Here you will find 11 point defects in crystals that contain copper, each with its change in volume per atom and distance to the site's neighbours as calculated in the unnamed plane-wave code at the PBE level.

| crystal | crystal structure | defect | change in volume (%) | mean distance to neighbours (Å) |
|---|---|---|---|---|
| VCu3S4 | P-43m | Sn-doped, cell of 32 atoms | 3.2 | 2.42 |
| Cr4AlCuS8 | F-43m | Sn-doped, cell of 28 atoms | 2.4 | 2.61 |
| MnCu2SnS4 | I-42m | 6.25% Br | 2.4 | 2.78 |
| GaCuS2 | Cm | Cl-doped, −1% biaxial strain in the (10-10) plane, cell of 32 atoms | 1.3 | 2.48 |
| GaCuTe2 | I-42d | Zn-doped, +1.6% biaxial strain in the (001) plane, cell of 32 atoms | 1.3 | 2.69 |
| MgCu5S6 | Cm | 6.67% Al | 0.9 | 2.29 |
| SrCu4As2 | R-3m | 7.14% S | 0.1 | 2.46 |
| Al3CuPt | P3m1 | Fe-doped, +2% biaxial strain in the (0001) plane, cell of 45 atoms | -0.5 | 2.60 |
| Cr4AlCuTe8 | F-43m | Sb-doped, cell of 28 atoms | -0.6 | 2.72 |
| Zn2Cu5 | R-3m | 25% Mn | -0.6 | 2.61 |
| InCuO2 | R-3m | Si-doped, cell of 28 atoms | -4.1 | 1.85 |

The largest distance to the site's neighbours belongs to MnCu2SnS4 with 6.25% Br, and the smallest to Si-doped InCuO2. In this table, the distance to the site's neighbours and the change in volume per atom show no clear relation.